Calculated distance to the site's neighbours, change in volume per atom and density of states near the Fermi level of point defects in crystals that contain molybdenum

Here we compare 9 point defects in crystals that contain molybdenum. For each one the table gives the distance to the site's neighbours, change in volume per atom and density of states near the Fermi level. The values come from LAK calculations in VASP.

| crystal | crystal structure | defect | mean distance to neighbours (Å) | change in volume (%) | DOS within 0.4 eV of the Fermi level (states/eV per atom) |
|---|---|---|---|---|---|
| MoP | P6_3/mmc | 25% C | 2.30 | -7.510 | 0.4 |
| CrMoN2 | P6_3/mmc | 25% Ti | 2.13 | -0.436 | 0.6 |
| W3MoSi5Ge3 | Cm | 16.7% Zn | 2.67 | -0.008 | 0.2 |
| TiMoN2 | P-6m2 | 25% C, +0.8% biaxial strain in the (0001) plane | 2.17 | 0.182 | 0.4 |
| ZrMoN2 | P-6m2 | O-doped, cell of 36 atoms | 2.35 | 0.279 | 0.4 |
| MoB2 | P6/mmm | C-doped, cell of 24 atoms | 1.64 | 0.290 | 0.5 |
| W7Mo | P-4m2 | 3.57% Zr | 2.99 | 1.031 | 0.4 |
| MoN | P6_3mc | 12.5% Ir | 2.29 | 1.152 | 0.3 |
| Al10WMo | P312 | Pb-doped, cell of 36 atoms | 2.89 | 2.294 | 0.2 |

C-doped MoB2 shows the smallest distance to the site's neighbours, 1.64 Å. W7Mo with 3.57% Zr shows the largest, 2.99 Å. The distance to the site's neighbours and the density of states near the Fermi level tend to move in opposite directions. A larger distance to the site's neighbours usually goes with a lower density of states near the Fermi level. An exception is W7Mo with 3.57% Zr against MoN with 12.5% Ir: W7Mo with 3.57% Zr has the larger distance to the site's neighbours of the two (2.99 Å against 2.29 Å), yet its density of states near the Fermi level of 0.4 states/eV per atom is higher than that of MoN with 12.5% Ir (0.3 states/eV per atom). CrMoN2 with 25% Ti and TiMoN2 with 25% C have nearly the same distance to the site's neighbours, 2.13 Å and 2.17 Å. Their density of states near the Fermi level differs clearly: 0.6 states/eV per atom against 0.4 states/eV per atom. Group the crystals. Those that contain tungsten (3 of them) average 2.85 Å in distance to the site's neighbours. The remaining ones average 2.15 Å.